**Crystals of three elements: maximum zone-centre phonon frequency without LO shift and Poisson's ratio**

This table reports calculated maximum zone-centre phonon frequency without LO shift and Poisson's ratio for 11 crystals of three elements. The calculations were made with MACE-MPA-0 in MACE.

| crystal | max. phonon at Γ, no LO shift (cm⁻¹) | Poisson's ratio |
|---|---|---|
| HfTaB2 (P4/mmm) | 553.74 | 0.24 |
| Zr3HfN4 (Cmmm) | 490.02 | 0.28 |
| WMoN2 (Pmm2) | 630.87 | 0.29 |
| Mg3B2S6 (Pnnm) | 792.11 | 0.30 |
| In2PbO4 (Cc) | 596.34 | 0.31 |
| TaVN2 (Pmm2) | 498.90 | 0.32 |
| GdYO2 (R3m) | 335.82 | 0.34 |
| GaCd2Ni3 (P4/mmm) | 187.57 | 0.34 |
| AlInS3 (R-3c) | 351.62 | 0.36 |
| Ta2CuAu (Pmmm) | 178.16 | 0.36 |
| CoPdGe (P3m1) | 211.60 | 0.38 |

Of the crystals in the table, Mg3B2S6 has the highest maximum zone-centre phonon frequency without LO shift (792.11 cm⁻¹) and Ta2CuAu the lowest (178.16 cm⁻¹). Where one crystal has a higher Poisson's ratio than another, its maximum zone-centre phonon frequency without LO shift is in most cases lower. The tendency does not hold for Mg3B2S6 and HfTaB2. The Poisson's ratio is 0.30 for Mg3B2S6 and 0.24 for HfTaB2, so it is higher for Mg3B2S6, whereas the maximum zone-centre phonon frequency without LO shift of Mg3B2S6 (792.11 cm⁻¹) is higher than that of HfTaB2 (553.74 cm⁻¹).